With PBEsol in GPAW, the elastic constant C11 and elastic constant C12 were calculated for 12 crystals of the Cu3Au type. The results are listed in the table.

\begin{tabular}{lrr}
\hline
crystal & C11 (GPa) & C12 (GPa) \\
\hline
Mg3Hg & 63.60 & 38.5 \\
LaSn3 & 94.85 & 49.0 \\
Sc3In & 102.21 & 49.4 \\
LaGe3 & 125.92 & 54.2 \\
LiAu3 & 157.99 & 113.5 \\
MgAu3 & 170.37 & 130.3 \\
NiCu3 & 226.67 & 168.9 \\
Cu3Pt & 239.36 & 172.3 \\
Ni3Sn & 279.42 & 148.3 \\
LiPt3 & 302.21 & 169.6 \\
TiPd3 & 303.34 & 162.0 \\
TiNi3 & 325.29 & 164.5 \\
\hline
\end{tabular}

- At the top of the range in elastic constant C12 stands Cu3Pt, with 172.3 GPa. At the bottom stands Mg3Hg, with 38.5 GPa.
- In most cases, a higher elastic constant C12 goes with a higher elastic constant C11. Exceptions may occur.
- Cu3Pt is an exception. Its elastic constant C12 is higher than that of TiPd3 (172.3 GPa against 162.0 GPa). Yet its elastic constant C11, 239.36 GPa, is lower than that of TiPd3, 303.34 GPa.